The table below lists the volume per atom, shear modulus and bulk modulus of 8 crystals of space group Amm2 that contain oxygen. All values were calculated with PET-MAD-S 1.6 in UPET 0.3.1. It is worth keeping in mind that these calculations do not show whether every crystal here can be made. Some are known only on paper.

\begin{tabular}{lrrr}
\hline
crystal & volume per atom (Å³) & shear modulus (GPa) & bulk modulus (GPa) \\
\hline
VInPb2O6 & 14.302 & 26 & 76 \\
TaVIn2O8 & 14.172 & 41 & 82 \\
ScVPb2O6 & 13.654 & 42 & 83 \\
VAlPb2O6 & 11.773 & 57 & 110 \\
WMoS3O & 16.209 & 79 & 179 \\
IrMoO5 & 12.929 & 83 & 205 \\
IrWO5 & 13.000 & 87 & 209 \\
WMoSO3 & 12.764 & 91 & 193 \\
\hline
\end{tabular}

Of all the crystals in the table, WMoSO3 has the highest shear modulus, at 91 GPa, and VInPb2O6 has the lowest shear modulus, at 26 GPa. Comparing any two crystals in the table, the one with the higher shear modulus will usually have the higher bulk modulus too. This is a general pattern rather than a rule without exceptions. WMoSO3 does not follow this pattern. Its shear modulus of 91 GPa is higher than the 83 GPa of IrMoO5, yet its bulk modulus, 193 GPa, is lower than that of IrMoO5 (205 GPa). The 4 crystals that contain vanadium have a mean shear modulus of 42 GPa, while the rest have a mean of 85 GPa.